## Calculated effective hole mass and density of crystals that contain aluminium

Calculations with PBEsol, run in the unnamed code, supplied the effective hole mass and density of the 12 crystals that contain aluminium collected in the table below.

```
crystal        structure  hole mass (mₑ)  density (g/cm³)
RbKAl2Br8           Cmmm            2.42             3.57
ScAl6InN8             Cm            2.24             3.92
Al5InN6             P31m            0.67             4.13
ScAlInAs3           Imm2            0.61             4.35
Al6Ag2AsP3Te4       Fmm2            0.61             4.36
AlInCu2SeS3           P1            0.39             4.58
Al3In2As4P          Imm2            0.35             4.39
Al5Ga2InAs2P6         P1            0.31             3.50
Al3AsP2             P3m1            0.31             2.84
AlGaAsP               Pc            0.25             3.92
Al4SbAs3           P-43m            0.20             3.88
GaAlSb2             P3m1            0.08             4.90
```

No consistent relation between the density and the effective hole mass emerges from these values. At one end of the range stands GaAlSb2, whose density of 4.90 g/cm³ is the highest here. At the other end is Al3AsP2, with 2.84 g/cm³. With a density of 3.57 g/cm³ for RbKAl2Br8 and 3.50 g/cm³ for Al5Ga2InAs2P6, the two crystals are nearly matched, but their effective hole mass is not, at 2.42 mₑ and 0.31 mₑ.